# Data set of ionisation energy and electron affinity for films that contain caesium

The ionisation energy and electron affinity given here for 10 films that contain caesium were obtained by calculation, using LDA as implemented in Quantum ESPRESSO.

| crystal | crystal structure | film | ionisation energy (eV) | electron affinity (eV) |
|---|---|---|---|---|
| CsLiGeCl6(111) | – | 11 Å, Li at the surface | 7.83 | 6.072 |
| CsPbBr3(010) | Pnma | 9.0 Å | 6.06 | 3.042 |
| CsAgGeCl6(111) | – | 11 Å, Ag at the surface | 7.41 | 5.999 |
| CsCuGeCl6(111) | – | 11 Å, Cu at the surface | 6.93 | 6.858 |
| CsICl2(11-20) | R-3m | 6.0 Å | 6.19 | 3.963 |
| Cs2ZrF6(10-10) | P-3m1 | 10.7 Å | 7.64 | 0.824 |
| Cs2TeCl6(111) | Fm-3m | 5.8 Å | 6.22 | 3.721 |
| Cs2NaScF6(110) | Fm-3m | 6.1 Å | 7.96 | 1.987 |
| CsKO(110) | half-Heusler | 9.3 Å | 2.52 | 1.385 |
| Cs2GeCl6(111) | Fm-3m | 22.8 Å | 6.68 | 4.730 |

The electron affinity ranges from 0.824 eV for Cs2ZrF6(10-10) to 6.858 eV for CsCuGeCl6(111). The ionisation energy does not follow the electron affinity in any clear way here. The mean electron affinity is 5.915 eV for the 4 crystals that contain germanium and 2.487 eV for all the others.